Calculations with r2SCAN in VASP 6.6.1 give the volume per atom and density of the 12 crystals of space group C2/m listed here. The mean atomic mass in the table is not a result of the calculations but follows directly from the chemical formula.

| crystal | volume per atom (Å³) | mean atomic mass (u) | density (g/cm³) |
|---|---|---|---|
| InAg | 21.0 | 111.34 | 8.82 |
| Cd5Se3S2 | 22.0 | 86.31 | 6.52 |
| Al2GaTe3 | 25.4 | 84.41 | 5.53 |
| NbCuSe3 | 23.5 | 78.67 | 5.57 |
| ZrHfCN | 12.3 | 73.93 | 10.00 |
| CoNiRu | 11.8 | 72.90 | 10.26 |
| Sb4PIO4 | 18.7 | 70.89 | 6.29 |
| Nb4V2C3 | 13.1 | 56.62 | 7.17 |
| Nb3Al8 | 15.9 | 44.96 | 4.69 |
| CoSi | 10.6 | 43.51 | 6.83 |
| Ti3O5 | 10.9 | 27.95 | 4.27 |
| Ti5Al3N8 | 9.1 | 27.02 | 4.93 |

Among these crystals, the volume per atom is largest for Al2GaTe3 and smallest for Ti5Al3N8, at 25.4 Å³ and 9.1 Å³ respectively. There is a tendency for a larger volume per atom to go with a higher mean atomic mass. Nb3Al8 and CoNiRu go against this tendency. The volume per atom of Nb3Al8 is larger (15.9 Å³ against 11.8 Å³), while its mean atomic mass is lower: 44.96 u against 72.90 u.